Crystals of space group P-3m1: mean nearest-neighbour distance, transverse speed of sound and formation energy

For this report I calculated the mean nearest-neighbour distance, transverse speed of sound and formation energy of 17 crystals of space group P-3m1, using PET-OMat-S in UPET 0.3.1, and the results are gathered in the table below.

| crystal | mean nearest-neighbour distance (Å) | transverse speed of sound (km/s) | formation energy (eV/atom) |
|---|---|---|---|
| Sc5TiN6 | 2.218 | 5.97 | -1.939 |
| VMo3N4 | 2.143 | 5.05 | -0.659 |
| TaMo3N4 | 2.177 | 4.40 | -0.601 |
| ZrHf2CN2 | 2.295 | 3.67 | -1.583 |
| ZrHfMoN3 | 2.221 | 3.04 | -1.280 |
| Co2Ni9Pt | 2.480 | 2.99 | -0.009 |
| Sc2Al3Ni | 2.730 | 2.84 | -0.374 |
| Al6Co3AgIr2 | 2.539 | 2.52 | -0.578 |
| NaLi2LaSb2 | 2.942 | 2.52 | -0.830 |
| Ge2SnTe2Se | 2.972 | 2.09 | -0.173 |
| NaLi2LaBi2 | 3.002 | 2.03 | -0.686 |
| NiAg | 2.575 | 1.95 | 0.216 |
| CaMg2Bi2 | 3.031 | 1.93 | -0.511 |
| ZnFe2HgSb4 | 2.635 | 1.91 | 0.084 |
| Ni2HgSe3 | 2.426 | 1.50 | -0.262 |
| CuPtSn2 | 2.690 | 1.50 | -0.324 |
| Ga3Ag2 | 2.673 | 1.07 | 0.042 |

NiAg comes out with the highest formation energy in the table, 0.216 eV/atom, whilst Sc5TiN6 has the lowest formation energy, -1.939 eV/atom. In most cases a higher transverse speed of sound goes with a lower formation energy. One exception concerns Co2Ni9Pt and NaLi2LaBi2. The transverse speed of sound is higher for Co2Ni9Pt (2.99 km/s) than for NaLi2LaBi2 (2.03 km/s), while the formation energy of Co2Ni9Pt, at -0.009 eV/atom, is higher than that of NaLi2LaBi2, at -0.686 eV/atom. Likewise, NiAg has a higher transverse speed of sound than Ni2HgSe3 (1.95 km/s and 1.50 km/s respectively), but the formation energy of NiAg is higher, with 0.216 eV/atom against -0.262 eV/atom. For the 5 crystals that contain nitrogen, the average formation energy comes to -1.212 eV/atom, against -0.284 eV/atom for the remaining crystals. ZrHfMoN3 and Co2Ni9Pt have almost the same transverse speed of sound (3.04 km/s and 2.99 km/s), but their formation energy differs clearly, at -1.280 eV/atom and -0.009 eV/atom.